SIESTA calculations with PW91 supplied the volume per atom, density and band gap of the 17 crystals that contain scandium tabulated below. Being fixed by the formula, the mean atomic mass is listed for reference and was not calculated.

```
crystal                    mean atomic mass (u)  volume per atom (Å³)  density (g/cm³)  band gap (eV)
ScGa3O6 (Cm)                                 35                 11.63            5.000           2.37
Sc9In2SnB3 (P-3m1)                           52                 20.37            4.268           0.00
KScSn2O6 (Pmm2)                              42                 14.11            4.912           1.26
Sc4AlInRu2 (Pmmm)                            65                 18.90            5.751           0.00
ScGa2B3As6 (P3m1)                            56                 19.30            4.779           0.00
LaScO3 (cubic perovskite)                    46                 13.44            5.729           2.84
LaScO3 (Pnma)                                46                 13.52            5.696           3.90
MgSc2Al (Heusler)                            35                 20.94            2.800           0.00
LiScNb2O6 (P4/mmm)                           33                 12.55            4.414           0.00
Sc4AlInIr2 (Pmmm)                            88                 19.13            7.662           0.00
Sc5Al2N7 (I-4m2)                             27                 13.45            3.323           1.92
ScAl2 (cubic Laves)                          33                 18.28            2.996           0.00
ScAuO2 (R-3m)                                68                 14.07            8.080           1.71
YScPt2Bi2 (P-4m2)                           157                 24.50           10.641           0.00
Ba2ScTaO6 (Pmm2)                             60                 14.32            6.919           1.32
ScGaAs2 (P3m1)                               66                 26.44            4.153           0.74
KScHf2O6 (Pmm2)                              54                 14.37            6.208           3.62
```

The mean atomic mass and the density mostly rise together in this table. Against the trend, ScGaAs2 combines a higher mean atomic mass than LaScO3 (cubic perovskite) (66 u versus 46 u) with a lower density (4.153 g/cm³ versus 5.729 g/cm³). Density is mean atomic mass over volume per atom. The atoms of ScGaAs2 are heavier than those of LaScO3 (cubic perovskite), but each takes up 26.44 Å³ rather than 13.44 Å³, so ScGaAs2 ends up less dense. PW91 usually gives volumes slightly larger than measured, and so densities slightly too low.